## On the defect formation energy and density of states near the Fermi level of point defects in crystals that contain niobium

This table holds calculated defect formation energy and density of states near the Fermi level for 11 point defects in crystals that contain niobium, obtained with r2SCAN in VASP.

```
crystal    crystal structure                                             defect  defect formation energy (eV)  DOS within 0.4 eV of the Fermi level (states/eV per atom)
HfNbCN                   R3m                Hf-on-Nb antisite, cell of 28 atoms                          -1.4                                                      0.276
Nb15In                 Pm-3m  In-on-Nb antisite (site 2 of 4), cell of 32 atoms                          -0.3                                                      0.982
TaNb3O8                 Cmmm         Nb vacancy (site 2 of 2), cell of 23 atoms                           0.9                                                      0.215
NbWCN                   Pmm2                  C-on-N antisite, cell of 32 atoms                           1.3                                                      0.145
NbH2                fluorite                       Nb vacancy, cell of 47 atoms                           1.4                                                      0.349
TaNb3Al12               P2/m  Ta-on-Al antisite (site 3 of 6), cell of 32 atoms                           1.9                                                      0.252
Nb2Si3C5                P3m1          C vacancy (site 2 of 5), cell of 39 atoms                           2.0                                                      0.343
TiNbAlC                P-3m1         C vacancy (next to 6 Ti), cell of 31 atoms                           3.3                                                      0.415
NbCuPd6               P4/mmm                       Nb vacancy, cell of 31 atoms                           3.5                                                      0.893
Ta2NbC3                P-3m1                   N interstitial, cell of 25 atoms                           4.0                                                      0.298
NbB2                  P6/mmm                   N interstitial, cell of 25 atoms                           4.4                                                      0.303
```

We saw no clear link between the density of states near the Fermi level and the defect formation energy of these crystals. The defects were neutral, and their energies were for atoms exchanged with the pure elements.